The table below lists the mean nearest-neighbour distance and minimum direct gap of 13 films with (100) faces. All values were calculated with PBE in VASP.

| crystal | crystal structure | film | mean nearest-neighbour distance (Å) | minimum direct gap (eV) |
|---|---|---|---|---|
| ZrSiO4(100) | I-4m2 | 3.8 Å | 1.78 | 4.00 |
| ZrHfO4(100) | Pmmn | 7.2 Å | 2.02 | 3.65 |
| ZrTiO4(100) | P-42_1m | 4.8 Å | 1.87 | 3.58 |
| LiAgF2(100) | Pmn2_1 | 4.7 Å | 1.95 | 2.15 |
| MgZnO2(100) | Ama2 | 8.2 Å | 1.94 | 1.87 |
| Si2SO3(100) | – | 8 Å, S at the surface | 1.83 | 1.40 |
| ZnO(100) | P4_2/mnm | 5.6 Å | 1.89 | 1.37 |
| SnO2(100) | Pbcn | 7.2 Å | 2.03 | 1.33 |
| Mg3PN(100) | Pnma | 11.8 Å | 2.18 | 1.16 |
| Al4GaP5(100) | I-4 | 8.7 Å | 2.33 | 1.02 |
| Al3Sb2P(100) | I-4m2 | 10.6 Å | 2.53 | 0.85 |
| Pb5SeS4(100) | C2/m | 6.2 Å | 2.75 | 0.80 |
| ZnHg4Te5(100) | I-4m2 | 7.0 Å | 2.78 | 0.78 |

- Crystals with a larger mean nearest-neighbour distance mostly have a smaller minimum direct gap.
- The trend is not followed by ZrHfO4(100) and Si2SO3(100). The mean nearest-neighbour distance of ZrHfO4(100) is larger (2.02 Å, against 1.83 Å for Si2SO3(100)), while the minimum direct gap of ZrHfO4(100), at 3.65 eV, is larger than the 1.40 eV of Si2SO3(100).
- LiAgF2(100) and ZnO(100) are another exception: LiAgF2(100) has the larger mean nearest-neighbour distance (1.95 Å against 1.89 Å), yet its minimum direct gap is larger than that of ZnO(100) (2.15 eV against 1.37 eV).
- The mean nearest-neighbour distance runs from 1.78 Å for ZrSiO4(100) up to 2.78 Å for ZnHg4Te5(100).
- For ZrHfO4(100), the mean nearest-neighbour distance is 2.02 Å and the minimum direct gap is 3.65 eV. For SnO2(100), the mean nearest-neighbour distance is close at 2.03 Å, but the minimum direct gap is clearly different at 1.33 eV.